For 10 crystals that contain selenium, we calculated the volume per atom and Fermi velocity with r2SCAN+rVV10, using the unnamed code, and the results are collected in the table below. The mean atomic mass in the table is not a calculated result, but follows directly from the chemical formula.

| crystal | structure | mean atomic mass (u) | volume per atom (Å³) | mean Fermi velocity (×10⁵ m/s) |
|---|---|---|---|---|
| TaSe2 | CdI2 type | 113.0 | 22.1 | 5.25 |
| Cd2TeSe | R-3m | 107.8 | 25.1 | 4.32 |
| CdGeSe2 | P4mm | 85.7 | 23.9 | 4.04 |
| NbSe2 | CdI2 type | 83.6 | 22.0 | 4.57 |
| ZnGeSe2 | P4mm | 74.0 | 23.7 | 5.57 |
| Cu2SeS | P-6m2 | 59.5 | 15.6 | 4.39 |
| Ni2SeS | P-6m2 | 57.1 | 14.1 | 3.67 |
| Se2C | CdI2 type | 56.7 | 16.8 | 6.23 |
| Fe2SeS | P-6m2 | 55.7 | 13.1 | 2.66 |
| AlBSeC | P3m1 | 32.2 | 12.5 | 10.72 |

Within this table, the mean atomic mass and the Fermi velocity show no clear relation to each other. Of the entries, 3 crystals contain sulfur, and their mean Fermi velocity is 3.57 ×10⁵ m/s, whereas the remaining crystals average 5.81 ×10⁵ m/s.